Calculated maximum atomic spin moments for crystals that contain caesium

Below are 11 crystals that contain caesium. Their maximum atomic spin moments come from calculations with r2SCAN, run in VASP 6.6.1. The atomic positions and cell shapes had already been relaxed with PBE+U. The present calculations start from those structures. Keep in mind that the mean atomic mass is fixed by the formula. It is not an outcome of the calculations.

```
crystal,structure,max. spin moment of an atom (μB),mean atomic mass (u)
Cs4NiGe2O7,P-1,1.62,60.5
Cs3Ni2O4,F222,1.69,64.5
CsCrAlO4,Imm2,1.76,39.4
CsCr4O8,I4/m,2.47,36.1
CsKCr2F8,P4/nmm,2.85,35.7
CsRbCr2F8,Pmmn,2.85,39.5
CsKCoF5,Cmcm,3.16,40.7
Cs6FeCoO5,Cm,3.47,76.3
Cs2HfFe3F12,C2/m,3.70,46.7
CsVMnF6,Imma,4.60,39.2
Cs3Mn2F7,I4/mmm,4.61,53.5
```

For the maximum atomic spin moment, the two ends of the range are Cs3Mn2F7 and Cs4NiGe2O7. Cs3Mn2F7 sits at the top with 4.61 μB, and Cs4NiGe2O7 sits at the bottom with 1.62 μB. The maximum atomic spin moment and the mean atomic mass show no clear relation in this table. Averaged over the 5 crystals that contain oxygen, the maximum atomic spin moment is 2.20 μB. Averaged over all other crystals, it is 3.63 μB.